To get a feel for how such data can be read, we start from a table of 6 crystals of space group I-4m2 that contain tellurium. Their longitudinal speed of sound, lattice parameter a and transverse speed of sound were calculated with PBE in GPAW 26.7.0.

```
crystal,longitudinal speed of sound (km/s),a (Å),transverse speed of sound (km/s)
MgHg2Te3,2.868,4.69,1.431
Cd2HgTe3,2.930,4.69,1.468
MgCd2Te3,3.276,4.65,1.642
ZnCd2Te3,3.279,4.56,1.700
Zn2HgTe2Se,3.341,4.36,1.756
Zn3Te2S,4.018,4.20,2.209
```

The longitudinal speed of sound and the lattice parameter a generally move in opposite directions here: where the longitudinal speed of sound is higher, the lattice parameter a is usually smaller. If we separate the crystals that contain zinc from the others, we find a mean lattice parameter a of 4.37 Å for these 3 and 4.68 Å for the remaining ones.